For 12 crystals that contain silicon I computed the maximum zone-centre phonon frequency without LO shift and minimum optical phonon frequency with PET-OMat-S in UPET. The table gives the results.

```
crystal                max. phonon at Γ, no LO shift (cm⁻¹)  min. optical phonon at Γ (cm⁻¹)
YReSi (P4/nmm)                                       334.83                           -112.6
Si2SnPbC2 (P3m1)                                     833.92                             23.7
Si5Ge5Pb2 (P3m1)                                     420.11                             25.8
Ni3Pt2Si3Ge2 (P3m1)                                  341.03                             38.9
Hf2SiPbO8 (Imm2)                                     787.71                             51.5
NbCo4Ni3Si4 (Pm)                                     446.26                             66.3
HfTiSi (P-62m)                                       432.56                            107.0
ZrHfSi8C10 (Cm)                                      843.48                            125.4
HfNbSi2 (R-3m)                                       364.81                            129.6
TiV3Co4Si4 (Pm)                                      453.34                            140.3
MgIr2Si (Heusler)                                    367.42                            156.6
CoNiSi (half-Heusler)                                324.28                            232.9
```

I find no clear link between the maximum zone-centre phonon frequency without LO shift and the minimum optical phonon frequency in this set. For the 3 crystals that contain lead, the maximum zone-centre phonon frequency without LO shift averages 680.58 cm⁻¹, while the others average 434.22 cm⁻¹. YReSi and Ni3Pt2Si3Ge2 are almost equal in maximum zone-centre phonon frequency without LO shift, at 334.83 cm⁻¹ and 341.03 cm⁻¹. Their minimum optical phonon frequencies, -112.6 cm⁻¹ and 38.9 cm⁻¹, are clearly apart. The highest maximum zone-centre phonon frequency without LO shift I found is that of ZrHfSi8C10 (843.48 cm⁻¹). The lowest maximum zone-centre phonon frequency without LO shift is that of CoNiSi (324.28 cm⁻¹). Where the table gives a negative phonon frequency, the frequency is in fact imaginary, which tells me the structure is not stable in this form. Whether every crystal here can be made is not something these calculations show. Some of them exist only on paper.